The ionisation energy, electron affinity and band gap of sheets that contain oxygen

This table gives calculated ionisation energy, electron affinity and band gap for 18 sheets that contain oxygen. The method is rev-vdW-DF2, and the program is Quantum ESPRESSO.

| crystal | form | ionisation energy (eV) | electron affinity (eV) | band gap (eV) |
|---|---|---|---|---|
| WBr2O2 | 2 layers | 6.891 | 6.26 | 0.627 |
| WMoBr4O4 | single layer | 6.972 | 6.00 | 0.967 |
| WO2 | turned 180°, O over a hollow | 6.436 | 5.25 | 1.185 |
| ZnPtO2 | 3 layers | 5.936 | 5.21 | 0.724 |
| SnPbCl2O2 | single layer | 7.162 | 5.06 | 2.099 |
| CdMoTeO6 | single layer | 8.231 | 5.03 | 3.197 |
| PdSeO3 | single layer | 5.384 | 4.29 | 1.091 |
| Tl2O | 3 layers | 4.918 | 4.07 | 0.845 |
| GeSnO2 | single layer | 5.805 | 4.03 | 1.779 |
| SnSO4 | single layer | 8.326 | 3.95 | 4.374 |
| GeO | 5 layers | 5.077 | 3.86 | 1.219 |
| PbSeO3 | 2 layers | 6.117 | 2.93 | 3.183 |
| SnPb2O3 | 2 layers | 4.214 | 2.84 | 1.378 |
| CdH2O2 | 4 layers | 4.476 | 2.74 | 1.732 |
| GePbO2 | single layer | 4.853 | 2.46 | 2.397 |
| SnPHO3 | single layer | 6.330 | 2.28 | 4.054 |
| HfSnO3 | single layer | 5.680 | 2.12 | 3.556 |
| Mg2H2O3 | 2 layers | 3.977 | 1.43 | 2.544 |

The electron affinity and the band gap tend to move in opposite directions: a larger electron affinity usually comes with a smaller band gap. Compare CdMoTeO6 with SnPb2O3: a larger electron affinity for CdMoTeO6 (5.03 eV against 2.84 eV) comes with a larger band gap (3.197 eV against 1.378 eV). The band gap ranges from 0.627 eV for WBr2O2 to 4.374 eV for SnSO4.